## Work function and density of states near the Fermi level for a set of films with (100) faces

The table lists work function and density of states near the Fermi level for 13 films with (100) faces. All values were calculated with vdW-DF2 in SIESTA. The structures used here had earlier been relaxed with PBE.

```
crystal            crystal structure                     film  work function (eV)  DOS within 0.2 eV of the Fermi level (states/eV per atom)
BaSrCuO3(100)                   Pmmn                    3.7 Å                1.02                                                       0.32
Sr2LaTaAs4(100)                 C2/m                    7.1 Å                1.33                                                       0.52
Na2Mn3Al5Ge5(100)                  –  10 Å, Na at the surface                2.12                                                       0.48
In4CuAg(100)                    I422                   13.8 Å                3.94                                                       0.46
LaIrSi3(100)                    I4mm                    8.6 Å                3.95                                                       0.46
TaAl2Ni(100)                   I-4m2                    5.7 Å                4.08                                                       0.73
TiNiSi2(100)                  Pmn2_1                    5.7 Å                4.40                                                       0.73
Mn3Cr2Al5Ge5(100)                  –  10 Å, Cr at the surface                4.43                                                       0.54
Mn3Al5Fe2Ge5(100)                  –  10 Å, Fe at the surface                4.44                                                       0.52
MnAlGe(100)                   P4/nmm                    9.7 Å                4.49                                                       0.52
Ni3Sb(100)                      Pmmn                    8.6 Å                4.54                                                       0.98
WSiGe(100)                      Cmmm                    4.7 Å                4.82                                                       0.70
TaReSi4(100)                    C2/m                    7.9 Å                4.98                                                       0.57
```

As a rule, the entries with a higher density of states near the Fermi level are also those with a larger work function. The trend does not hold for TaAl2Ni(100) and MnAlGe(100). Although the density of states near the Fermi level of TaAl2Ni(100) is higher (0.73 states/eV per atom versus 0.52 states/eV per atom), its work function is smaller (4.08 eV versus 4.49 eV). At the top of the range in work function stands TaReSi4(100) with 4.98 eV. At the bottom stands BaSrCuO3(100) with 1.02 eV. Split by whether they contain silicon, the crystals differ in mean work function: 4.54 eV for those 4, 3.38 eV for the others.